Calculations with MACE-MPA-0 in MACE 0.3.16 gave formation energy, mean nearest-neighbour distance and density for 14 crystals of three elements. The table collects the results. The mean atomic mass is taken from the formula, not from the calculations.

```
crystal   structure  mean atomic mass (u)  formation energy (eV/atom)  mean nearest-neighbour distance (Å)  density (g/cm³)
LuPO4        P6_222                    45                     -3.1726                                1.663              5.4
GaBiO3          R3c                    65                     -1.6604                                2.030              8.6
SrAu2O4      I4_1/a                    78                     -1.2147                                2.123              8.8
GaAuTe2        P3m1                   130                     -0.2093                                2.690              6.8
Si2SnO6        C2/c                    30                     -2.5331                                1.676              4.0
FeCuPt2      P4/mmm                   127                     -0.1799                                2.668             15.1
Ca2FeH6       Fm-3m                    16                     -0.6043                                1.791              2.8
LaSb5O12       R-3m                    52                     -1.8964                                2.043              5.9
NaAlGe       P4/nmm                    41                     -0.2106                                2.776              3.3
ZrHf3S8       P-4m2                    74                     -1.3008                                2.527              5.9
InNi2Sb        Immm                    88                      0.0296                                2.692              8.9
YNi2Ge2      I4/mmm                    70                     -0.6992                                2.515              7.2
Ti2InB     P6_3/mmc                    55                     -0.4004                                2.401              5.8
LuTaO4           Pc                    70                     -3.4503                                1.969              9.4
```

Crystals with a higher formation energy mostly have a larger mean nearest-neighbour distance as well. The rule has exceptions. One exception is Ca2FeH6. Its formation energy of -0.6043 eV/atom exceeds the -1.8964 eV/atom of LaSb5O12. Its mean nearest-neighbour distance, 1.791 Å, is nevertheless smaller than the 2.043 Å of LaSb5O12. At 0.0296 eV/atom, InNi2Sb has the highest formation energy in the table. At the other end stands LuTaO4, with -3.4503 eV/atom. Split the table by whether the crystals contain oxygen. The 6 that do have a mean formation energy of -2.3213 eV/atom. The others have a mean of -0.4469 eV/atom.